### Crystals that contain bismuth: density, elastic constant C12, elastic constant C11 and transverse speed of sound

For 8 crystals that contain bismuth, density, elastic constant C12, elastic constant C11 and transverse speed of sound were calculated with HSE06 in VASP 6.6.1 and are tabulated below.

| crystal | density (g/cm³) | C12 (GPa) | C11 (GPa) | transverse speed of sound (km/s) |
|---|---|---|---|---|
| NaBeBi (P6_3/mmc) | 5.401 | 28.74 | 113.7 | 2.05 |
| GaBiSeO6 (P312) | 6.986 | 137.90 | 296.7 | 3.24 |
| YBiO3 (P-3m1) | 8.007 | 140.99 | 219.8 | 2.12 |
| GaBiSO6 (P312) | 6.710 | 157.54 | 324.2 | 3.40 |
| NbRuBi (half-Heusler) | 11.065 | 126.60 | 272.9 | 2.33 |
| Bi2O3 (P-3m1) | 10.176 | 124.93 | 198.9 | 1.66 |
| GaBiTeO6 (P312) | 7.228 | 130.85 | 281.2 | 3.10 |
| GaWBiO6 (P312) | 8.104 | 135.34 | 283.7 | 2.84 |

GaBiSO6 has the highest elastic constant C12 (157.54 GPa), NaBeBi the lowest (28.74 GPa). A higher elastic constant C12 tends to go with a higher elastic constant C11. Compared with GaBiTeO6, YBiO3 has a higher elastic constant C12, 140.99 GPa against 130.85 GPa, but a lower elastic constant C11, 219.8 GPa against 281.2 GPa. The mean elastic constant C12 is 140.41 GPa for the 4 crystals that contain gallium and 105.31 GPa for all others.